Table of lattice parameter c, density and lattice parameter b for crystals of space group Pmma that contain nitrogen

For 6 crystals of space group Pmma that contain nitrogen I ran PBE calculations in Quantum ESPRESSO 7.5. The table shows the resulting lattice parameter c, density and lattice parameter b.

| crystal | c (Å) | density (g/cm³) | b (Å) |
|---|---|---|---|
| LaZrNO2 | 6.07 | 6.277 | 3.999 |
| LaHfNO2 | 6.00 | 8.449 | 3.989 |
| LaTiNO2 | 5.71 | 6.205 | 3.861 |
| TaNbN2 | 5.15 | 11.691 | 2.976 |
| ZrWN2 | 5.13 | 11.241 | 2.967 |
| VWN2 | 4.85 | 11.496 | 2.811 |

I get the highest density for TaNbN2, 11.691 g/cm³, and the lowest density for LaTiNO2, 6.205 g/cm³. Crystals with a larger lattice parameter c mostly have a lower density, though not in every case. One case that doesn't fit is LaZrNO2 compared with LaTiNO2. The lattice parameter c of LaZrNO2 is 6.07 Å and that of LaTiNO2 is 5.71 Å, but the density of LaZrNO2 (6.277 g/cm³) is higher than the 6.205 g/cm³ of LaTiNO2. The mean density is 6.977 g/cm³ among the 3 crystals that contain lanthanum, against 11.476 g/cm³ among those that don't.